Below are calculated change in volume per atom and distance to the site's neighbours for 8 point defects in crystals that contain oxygen. The calculations used AM05 and ran in VASP.

```
crystal,crystal structure,defect,change in volume (%),mean distance to neighbours (Å)
TiNbPb2O6,Pmm2,16.7% N,6.68,2.291
ZnO,rock salt,12.5% Y,8.73,2.246
AlBiO3,R3c,"In-doped, cell of 40 atoms",4.14,2.113
CsAlO2,Fd-3m,"N-doped, cell of 32 atoms",0.97,1.845
TiSiO4,Cmmm,25% F,5.20,2.070
SiSn6O8,F-43m,16.7% Ge,-2.15,1.881
ZrO2,P4_2/nmc,"Y-doped, cell of 24 atoms",1.99,2.262
RuO2,rutile,12.5% Bi,5.31,2.170
```

ZnO with 12.5% Y has the largest change in volume per atom in the table, at 8.73 %. SiSn6O8 with 16.7% Ge has the smallest, at -2.15 %. In most cases, the crystal with the larger distance to the site's neighbours also has the larger change in volume per atom.

Y-doped ZrO2 and TiSiO4 with 25% F go against the trend. The distance to the site's neighbours is 2.262 Å for Y-doped ZrO2 and 2.070 Å for TiSiO4 with 25% F. But the change in volume per atom is 1.99 % for Y-doped ZrO2 and 5.20 % for TiSiO4 with 25% F, so it is smaller for Y-doped ZrO2. ZnO with 12.5% Y and Y-doped ZrO2 nearly match in distance to the site's neighbours (2.246 Å and 2.262 Å). Their change in volume per atom values, 8.73 % and 1.99 %, are far apart.